Table of mean nearest-neighbour distance and formation energy for crystals that contain oxygen

I calculated the mean nearest-neighbour distance and formation energy of 11 crystals that contain oxygen with LDA, using SIESTA, and put the results in the table below.

\begin{tabular}{lrr}
\hline
crystal & mean nearest-neighbour distance (Å) & formation energy (eV/atom) \\
\hline
Ba2ZrPdO6 (Fm-3m) & 2.16 & -2.8928 \\
NbVCO (R3m) & 2.08 & -1.4454 \\
CsRbW4O12 (F-43m) & 2.06 & -2.6473 \\
Mg5HgO6 (P-6m2) & 2.05 & -2.6451 \\
Pb3SeO6 (Cmcm) & 2.00 & -1.0297 \\
Zn2Al3InO8 (R-3m) & 1.93 & -2.7254 \\
WSnO4 (Pnna) & 1.91 & -2.3363 \\
Co3O4 (Fd-3m) & 1.88 & -1.3687 \\
HfWO5 (I4mm) & 1.86 & -2.8774 \\
MgAl2O4 (R3m) & 1.85 & -3.3749 \\
NbPO4 (Cmmm) & 1.76 & -2.5427 \\
\hline
\end{tabular}

The formation energy ranges from −3.3749 eV/atom for MgAl2O4 up to −1.0297 eV/atom for Pb3SeO6. As far as I can tell, the mean nearest-neighbour distance doesn't follow the formation energy here, in either direction.